Table of defect formation energy and density of states near the Fermi level for point defects in crystals that contain nitrogen

The values of defect formation energy and density of states near the Fermi level shown here for 12 point defects in crystals that contain nitrogen come from PBE calculations carried out in SIESTA.

```
crystal  crystal structure                                                                       defect  defect formation energy (eV)  DOS within 0.4 eV of the Fermi level (states/eV per atom)
Mo2N              P6_3/mmc                                            Mo interstitial, cell of 25 atoms                         9.624                                                       0.59
InN                 I4/mmm  In interstitial, −0.75% biaxial strain in the (001) plane, cell of 33 atoms                         8.576                                                       0.16
ZrTaCN                P3m1                                                 Ta vacancy, cell of 35 atoms                         5.356                                                       0.27
TaNbN                 P31m                                    N vacancy (site 1 of 2), cell of 26 atoms                         3.603                                                       0.51
Zr2TiN3              P-3m1                                                 Zr vacancy, cell of 23 atoms                         3.083                                                       0.33
MoN               P6_3/mmc                                             H interstitial, cell of 33 atoms                         1.677                                                       0.42
AlWCN                 P3m1                                                  C vacancy, cell of 35 atoms                         0.616                                                       0.32
ZrTiN2                R-3m                                          Zr-on-Ti antisite, cell of 28 atoms                         0.138                                                       0.39
Hf3TiN4              Pm-3m                                          Hf-on-Ti antisite, cell of 32 atoms                         0.087                                                       0.33
TaWCN                 Pmm2                                            N-on-C antisite, cell of 32 atoms                        -1.093                                                       0.09
Hf3N2                 R-3m                                             C interstitial, cell of 36 atoms                        -1.260                                                       0.31
W3MoN4                  Cm                                    W vacancy (site 2 of 3), cell of 23 atoms                        -2.149                                                       0.42
```

Across these crystals, the density of states near the Fermi level and the defect formation energy do not appear to be related in any obvious way. The Mo interstitial in Mo2N has the highest defect formation energy in the table, at 9.624 eV, while the W vacancy in W3MoN4 has the lowest defect formation energy, at -2.149 eV.

All defects are taken as neutral, with energies referred to the pure elements for any atoms added or removed.